This table contains calculated mean nearest-neighbour distance, density and formation energy for 10 crystals that contain sulfur. Method: SevenNet-l3i5. Code: SevenNet 0.13.0.

| crystal | structure | mean nearest-neighbour distance (Å) | density (g/cm³) | formation energy (eV/atom) |
|---|---|---|---|---|
| Ge2TeS | Cm | 2.57 | 5.06 | -0.148 |
| CuAgGeS3 | Cm | 2.30 | 4.54 | -0.268 |
| InAgS2 | Aem2 | 2.48 | 4.67 | -0.402 |
| Pb3SeS2 | I4/mmm | 2.99 | 7.53 | -0.545 |
| Cd3SeS2 | Cm | 2.59 | 4.84 | -0.633 |
| Zn5TeSe2S2 | Imm2 | 2.43 | 4.81 | -0.683 |
| BeCdSeS | Pmm2 | 2.31 | 4.50 | -0.714 |
| ScVSi2S2 | P4mm | 2.57 | 3.70 | -0.847 |
| ZnAl2S4 | I-4 | 2.29 | 2.75 | -1.026 |
| La2SeSO | Pmn2_1 | 2.61 | 5.51 | -2.643 |

Crystals with a larger mean nearest-neighbour distance tend to have a higher density. An exception is ScVSi2S2: its mean nearest-neighbour distance is larger than that of Zn5TeSe2S2 (2.57 Å against 2.43 Å), yet its density is lower (3.70 g/cm³ against 4.81 g/cm³). The density is highest for Pb3SeS2 and lowest for ZnAl2S4, at 7.53 g/cm³ and 2.75 g/cm³ respectively.